We calculated the volume per atom and density of 15 crystals of space group Immm. The method was PBE, and the runs were done in VASP. The mean atomic mass needs no calculation of this kind. You can read it off the formula.

\begin{tabular}{lrrr}
\hline
crystal & volume per atom (Å³) & mean atomic mass (u) & density (g/cm³) \\
\hline
PdRu2B4 & 9.59 & 50 & 8.70 \\
Fe & 10.80 & 56 & 8.59 \\
TiB2 & 11.26 & 23 & 3.42 \\
SiC2 & 12.34 & 17 & 2.34 \\
SnH2 & 13.07 & 40 & 5.11 \\
HfC5 & 13.66 & 40 & 4.83 \\
BeAu2S2 & 16.31 & 93 & 9.51 \\
Ga2SnO2 & 16.45 & 58 & 5.86 \\
IrSi2Ge2 & 16.56 & 79 & 7.89 \\
TiTa2 & 18.09 & 137 & 12.54 \\
Zr3S2 & 18.58 & 68 & 6.04 \\
WTe & 21.05 & 156 & 12.29 \\
LiHf4Br2 & 24.12 & 126 & 8.66 \\
TaCl3F & 26.38 & 61 & 3.86 \\
Tl & 31.35 & 204 & 10.83 \\
\hline
\end{tabular}

Put the mean atomic mass next to the volume per atom. Where the mean atomic mass is higher, the volume per atom is mostly larger as well. Not every pair follows this. For TiTa2, the mean atomic mass is 137 u, above the 61 u of TaCl3F. But the volume per atom of TiTa2 is 18.09 Å³, which is smaller than the 26.38 Å³ of TaCl3F. The same thing happens with PdRu2B4 and SiC2. PdRu2B4 has a mean atomic mass of 50 u, and SiC2 has 17 u. That gives PdRu2B4 the higher mean atomic mass. But in volume per atom it is 9.59 Å³ against 12.34 Å³, so PdRu2B4's volume per atom is smaller. Tl has the largest volume per atom here, 31.35 Å³. PdRu2B4 has the smallest, 9.59 Å³.